Calculated elastic constant C11, bulk modulus, heat capacity at 300 K and minimum optical phonon frequency of crystals of space group Pm-3m

For 15 crystals of space group Pm-3m, the elastic constant C11, bulk modulus, heat capacity at 300 K and minimum optical phonon frequency given in the table were obtained from PET-OMAD-S calculations performed with UPET 0.3.1.

```
crystal	C11 (GPa)	bulk modulus (GPa)	isobaric heat capacity at 300 K (J/(K·mol of atoms))	min. optical phonon at Γ (cm⁻¹)
Y3InC	166.48	79	23	103
Y3TlC	169.36	78	23	80
Sc3InO	175.38	100	22	153
Y3PbC	180.13	79	23	88
Lu3PbC	188.50	88	23	85
Y3SnC	190.01	85	23	110
Sc3AlC	217.51	97	22	183
Sc3SnC	231.66	103	22	149
Ti3CdC	301.67	147	21	159
Ti3AlC	308.18	149	20	250
YRh3C	324.12	205	23	134
MgNi3C	352.35	184	21	157
BaB6	387.07	148	14	243
NbO	474.52	236	21	141
Zr3HfN4	547.80	249	20	159
```

In general, a higher heat capacity at 300 K goes along with a lower minimum optical phonon frequency in this set. For Sc3AlC and MgNi3C the tendency does not hold. With 22 J/(K·mol of atoms), the heat capacity at 300 K of Sc3AlC is higher than the 21 J/(K·mol of atoms) of MgNi3C, yet its minimum optical phonon frequency, 183 cm⁻¹, is higher than 157 cm⁻¹.